**Calculated minimum direct gaps of crystals of space group R3m**

Using VASP 6.6.1 with optB88-vdW, we calculated the minimum direct gaps of 6 crystals of space group R3m. The results are tabulated here. Before the present calculations, each structure was relaxed with rev-vdW-DF2. The mean atomic mass is not a calculated result but follows from the formula.

<table>
<tr><th>crystal</th><th>minimum direct gap (eV)</th><th>mean atomic mass (u)</th></tr>
<tr><td>GeBiSbTe4</td><td>0.4</td><td>131</td></tr>
<tr><td>GeSb2Te4</td><td>0.3</td><td>118</td></tr>
<tr><td>GeBiSbSe4</td><td>0.2</td><td>103</td></tr>
<tr><td>Ge2BiSbTe5</td><td>0.3</td><td>124</td></tr>
<tr><td>SnBiSbTe4</td><td>0.3</td><td>137</td></tr>
<tr><td>GeBiSbS4</td><td>0.6</td><td>76</td></tr>
</table>

With 0.6 eV, the minimum direct gap of GeBiSbS4 is the largest in the set. At the other end, GeBiSbSe4 has 0.2 eV. Within this table, minimum direct gap gives little indication of mean atomic mass. The series GeBiSbS4 0.6 eV, GeBiSbSe4 0.2 eV, GeBiSbTe4 0.4 eV shows no steady rise or fall of minimum direct gap down the group.